### Crystals of space group P3m1: volume per atom and maximum atomic spin moment

Calculated with PBE+D3(BJ) in the unnamed code, the volume per atom and maximum atomic spin moment of 19 crystals of space group P3m1 are set out below.

| crystal | volume per atom (Å³) | max. spin moment of an atom (μB) |
|---|---|---|
| NaIn2CuI8 | 33.01 | 0.11 |
| VInSe2S2 | 20.46 | 0.78 |
| ScVSe2S2 | 19.97 | 0.78 |
| Zr3VSe7S | 22.55 | 1.24 |
| VPtSe3S | 19.40 | 1.26 |
| VSn2Se3S3 | 22.07 | 1.18 |
| InCuBr4 | 25.90 | 0.31 |
| VW3Se8 | 19.76 | 0.75 |
| V2Te2SeS | 20.79 | 0.73 |
| TiPt3Se7S | 20.13 | 0.12 |
| VMoSe3S | 18.81 | 0.76 |
| V2W2Se7S | 19.20 | 0.76 |
| Ti2VSe2S4 | 18.27 | 0.91 |
| NbReSe2S2 | 18.94 | 0.15 |
| VSn2Se2S4 | 21.63 | 1.11 |
| Ti2V2SeS7 | 17.35 | 0.66 |
| V2Sn2SeS7 | 19.95 | 1.10 |
| VPt3Se7S | 19.70 | 1.43 |
| VMoSeS3 | 17.56 | 0.65 |

No clear pattern links the volume per atom to the maximum atomic spin moment in these data.